## Crystals of four elements: density and Debye temperature

For 12 crystals of four elements, the density and Debye temperature were calculated with PET-OMat-S in UPET and collected in the table below.

| crystal | structure | density (g/cm³) | elastic Debye temperature (K) |
|---|---|---|---|
| YSc4B2N7 | Cm | 3.8 | 595 |
| Sr2TiNbO6 | P4/mmm | 5.3 | 586 |
| YSc3GaN5 | Cm | 5.0 | 586 |
| Hf2Nb2CN3 | Pm | 10.7 | 542 |
| Hf2TiNbN4 | Pmmm | 10.4 | 529 |
| Ti2Ni2SiGe | R3m | 5.9 | 517 |
| ZrTi3Si3Ge | Pm | 5.1 | 516 |
| Co2NiSn2S2 | C2/m | 7.1 | 336 |
| SrEuSi3Ge | Imm2 | 4.8 | 299 |
| Mg3Be2CdTe6 | Cm | 4.4 | 206 |
| Zn4Hg5Te6S3 | P1 | 6.5 | 171 |
| Cs3K9Zn2Se8 | Cm | 3.2 | 162 |

The Debye temperature was highest for YSc4B2N7 and lowest for Cs3K9Zn2Se8, with values of 595 K and 162 K. The table showed no evident trend linking the density to the Debye temperature. The 4 crystals that contain nitrogen had a mean Debye temperature of 563 K, the others one of 349 K.